The table below gives calculated density of states near the Fermi level and work function for 8 films that contain indium, obtained with LDA as implemented in GPAW. The crystal structures had been relaxed beforehand with PBE, not with the method used for these calculations.

<table>
<tr><th>crystal</th><th>crystal structure</th><th>film</th><th>DOS within 0.2 eV of the Fermi level (states/eV per atom)</th><th>work function (eV)</th></tr>
<tr><td>InP(001)</td><td>rock salt</td><td>5.5 Å</td><td>0.68</td><td>5.280</td></tr>
<tr><td>ZnIn2(101)</td><td>I4/mcm</td><td>6.5 Å</td><td>0.54</td><td>4.296</td></tr>
<tr><td>In2Au(111)</td><td>antifluorite</td><td>15.5 Å</td><td>0.40</td><td>4.221</td></tr>
<tr><td>In2Tl3(0001)</td><td>–</td><td>14 Å, In at the surface</td><td>0.56</td><td>4.031</td></tr>
<tr><td>InAg3(111)</td><td>–</td><td>10 Å, Ag at the surface</td><td>0.42</td><td>4.713</td></tr>
<tr><td>Li3In2Ag3(111)</td><td>–</td><td>10 Å, Li at the surface</td><td>0.58</td><td>3.730</td></tr>
<tr><td>InBi(100)</td><td>–</td><td>10 Å, Bi at the surface</td><td>0.39</td><td>4.178</td></tr>
<tr><td>In2BiAs(100)</td><td>–</td><td>10 Å, As at the surface</td><td>0.30</td><td>4.444</td></tr>
</table>

The values of density of states near the Fermi level span from 0.30 states/eV per atom (In2BiAs(100)) up to 0.68 states/eV per atom (InP(001)). Within this table, work function and density of states near the Fermi level show no clear relationship.